This table holds density of states near the Fermi level, mean nearest-neighbour distance, formation energy and density of 6 crystals of space group I-4m2. None of it is measured. I calculated everything with PBEsol in GPAW 26.7.0.

| crystal | DOS within 0.2 eV of the Fermi level (states/eV per atom) | mean nearest-neighbour distance (Å) | formation energy (eV/atom) | density (g/cm³) |
|---|---|---|---|---|
| AlCuAg2 | 0.312 | 2.7269 | -0.082 | 8.56 |
| ZrHf2NbN4 | 0.372 | 2.2264 | -1.738 | 11.00 |
| WSiO4 | 0.475 | 1.8220 | -2.006 | 7.11 |
| BaNbMnP2 | 0.527 | 2.6146 | -0.820 | 5.72 |
| NbVC | 0.878 | 2.0259 | -0.361 | 6.83 |
| TaAlAgRu | 0.929 | 2.6919 | 0.009 | 11.17 |

The formation energy and the mean nearest-neighbour distance tend to rise together in this table. Compare NbVC and ZrHf2NbN4. The formation energy of NbVC is higher (-0.361 eV/atom against -1.738 eV/atom), but its mean nearest-neighbour distance, 2.0259 Å, is smaller than that of ZrHf2NbN4, 2.2264 Å.